The volume per atom and formation energy of crystals that contain platinum

Using optB88-vdW in SIESTA 5.4.2, we calculated the volume per atom and formation energy of 6 crystals that contain platinum, and the results are collected in the table below. Unlike the other columns, the mean atomic mass was not calculated but simply read off the chemical formula.

```
crystal    structure  volume per atom (Å³)  mean atomic mass (u)  formation energy (eV/atom)
Rb2Pt3Se4       Fmmm                26.976                   119                       -0.68
Pt4Si3Ge        P2_1                16.215                   117                       -0.52
Al4CuPt         I422                16.098                    61                       -0.46
Al2PtIr      Heusler                14.477                   110                       -0.93
CoNiPt2           Cm                13.502                   127                       -0.06
NiCu2Pt       I4/mmm                12.681                    95                       -0.05
```

As a loose trend, the formation energy is lower in those crystals whose volume per atom is larger. One pair that breaks the pattern is Pt4Si3Ge and Al2PtIr. Although Pt4Si3Ge has a larger volume per atom (16.215 Å³, compared with 14.477 Å³ for Al2PtIr), its formation energy is higher (-0.52 eV/atom, compared with -0.93 eV/atom).